The data cover 8 crystals of space group P-4m2 that contain tin. Their band gaps were computed in SIESTA at the PBE level. Unlike the other columns, the mean atomic mass is fixed by the formula.

\begin{tabular}{lrr}
\hline
crystal & mean atomic mass (u) & band gap (eV) \\
\hline
La2MnCoSn2 & 105 & 0.000 \\
HfSnS4 & 71 & 0.000 \\
NbV5Sn2 & 73 & 0.000 \\
La2MnFeSn2 & 104 & 0.000 \\
Si3Sn & 51 & 0.257 \\
ZrSnC2 & 58 & 0.285 \\
V2Co2SiSn & 61 & 0.513 \\
HfSn3O8 & 55 & 1.109 \\
\hline
\end{tabular}

The mean atomic mass and the band gap tend to move in opposite directions. Where the mean atomic mass is higher, the band gap is mostly smaller. V2Co2SiSn and Si3Sn go against this tendency. V2Co2SiSn has the higher mean atomic mass of the two (61 u against 51 u). Yet its band gap is larger (0.513 eV against 0.257 eV). PBE usually gives band gaps below the measured values.